# Table of density of states near the Fermi level, work function and surface energy: films with (110) faces

For 13 films with (110) faces we have calculated the density of states near the Fermi level, work function and surface energy with PBEsol, and the runs were done in ABINIT. The results are tabulated below.

| crystal | crystal structure | film | DOS within 0.2 eV of the Fermi level (states/eV per atom) | work function (eV) | surface energy (J/m²) |
|---|---|---|---|---|---|
| Li2ScAg2(110) | C2/m | 10.4 Å | 0.56 | 2.78 | 1.0 |
| Li(110) | bcc | 12.1 Å | 0.52 | 3.27 | 0.5 |
| Ti(110) | fcc | 18.6 Å | 1.63 | 3.41 | 2.0 |
| LiAl(110) | Fd-3m | 4.5 Å | 0.32 | 3.70 | 0.8 |
| LiMgPtSn(110) | F-43m | 4.5 Å | 0.46 | 3.96 | 1.0 |
| TiWSi4(110) | F222 | 6.1 Å | 0.63 | 4.36 | 2.7 |
| WSiGe(110) | I4mm | 9.2 Å | 0.59 | 4.44 | 2.2 |
| ZnNi(110) | P4/mmm | 9.4 Å | 0.38 | 4.60 | 1.9 |
| TiAlRu2(110) | Heusler | 4.3 Å | 1.12 | 4.70 | 2.6 |
| Ta(110) | bcc | 11.6 Å | 1.33 | 4.84 | 2.6 |
| W(110) | bcc | 8.9 Å | 0.74 | 4.90 | 3.6 |
| CdO(110) | rock salt | 5.0 Å | 0.31 | 4.92 | 1.4 |
| MnFe(110) | CsCl type | 5.9 Å | 1.54 | 5.03 | 3.2 |

Of the crystals listed, MnFe(110) has the largest work function, at 5.03 eV, whilst Li2ScAg2(110) has the smallest, at 2.78 eV. Where the surface energy is higher, the work function is mostly larger as well, though not in every case. Compare TiWSi4(110) and CdO(110). Although TiWSi4(110) has the higher surface energy (2.7 J/m², with 1.4 J/m² for CdO(110)), its work function is smaller, at 4.36 eV against 4.92 eV. Averaged over the 4 crystals that contain lithium, the work function is 3.43 eV. For the remainder the average is 4.58 eV.